# Computed Poisson's ratio and Young's modulus of crystals that contain oxygen

The table below lists the Poisson's ratio and Young's modulus of 9 crystals that contain oxygen. All values were calculated with HSE06+D3(BJ) in the unnamed code.

| crystal | Poisson's ratio | Young's modulus (GPa) |
|---|---|---|
| CSO (R3m) | 0.2657 | 8 |
| SeCO (R3m) | 0.2498 | 10 |
| TeCO (R3m) | 0.2337 | 12 |
| PH2C8OF3 (P-1) | 0.3148 | 12 |
| PH13C16O2 (P-1) | 0.3193 | 12 |
| V2O5 (P-1) | 0.3075 | 78 |
| NiO2 (P6_3mc) | 0.2347 | 134 |
| AlGa2InO6 (Cm) | 0.2274 | 136 |
| Nb2O5 (C2/m) | 0.3489 | 155 |

In the present set, the Poisson's ratio offers no clear indication of the Young's modulus.